## Table of lattice parameter a and minimum direct gap for crystals of space group Pmm2 that contain carbon

I calculated the lattice parameter a and minimum direct gap of 6 crystals of space group Pmm2 that contain carbon with GFN1-xTB, using tblite, and the values are collected in the table below.

| crystal | a (Å) | minimum direct gap (eV) |
|---|---|---|
| Si3PbC4 | 3.252 | 2.32 |
| Si3SnC4 | 3.184 | 1.90 |
| SiC3 | 2.715 | 0.96 |
| Si5Ge2PbC4 | 3.500 | 0.72 |
| Si5GeC2 | 3.573 | 0.65 |
| HfSi5Ge2C4 | 3.523 | 0.24 |

- There is a loose tendency for crystals with a larger minimum direct gap to have a smaller lattice parameter a.
- An exception I noticed is Si3PbC4: its minimum direct gap of 2.32 eV is above the 0.96 eV of SiC3, but its lattice parameter a, 3.252 Å, is larger than the 2.715 Å I get for SiC3.
- Split by whether they contain germanium, the crystals give mean lattice parameters a of 3.532 Å (those 3) and 3.050 Å (the rest).